# Calculated minimum direct gaps for crystals that contain fluorine

In the following table, 8 crystals that contain fluorine are compared by their minimum direct gaps. These values come from calculations with LDA in CP2K. For the relaxation of the crystal structures, PBE was used, a different method from the one behind these values. The mean atomic mass in the table is not a result of the calculations. It follows directly from the formula of each crystal.

```
crystal              mean atomic mass (u)  minimum direct gap (eV)
RbK3F4 (Cmmm)                          35                     5.47
ZnF2 (rutile)                          34                     3.17
Cs3RbF4 (Cmmm)                         70                     4.90
LaOF (half-Heusler)                    58                     5.09
CaZnF4 (I4_1/a)                        30                     4.84
CsRbGeF6 (F-43m)                       45                     5.73
CaZnI2F2 (R-3m)                        66                     2.88
MgZnF4 (P-42_1m)                       28                     4.66
```

The minimum direct gap and the mean atomic mass do not seem to be related in any clear way for these crystals. CsRbGeF6 has the largest minimum direct gap in the table (5.73 eV), while the smallest minimum direct gap belongs to CaZnI2F2 (2.88 eV).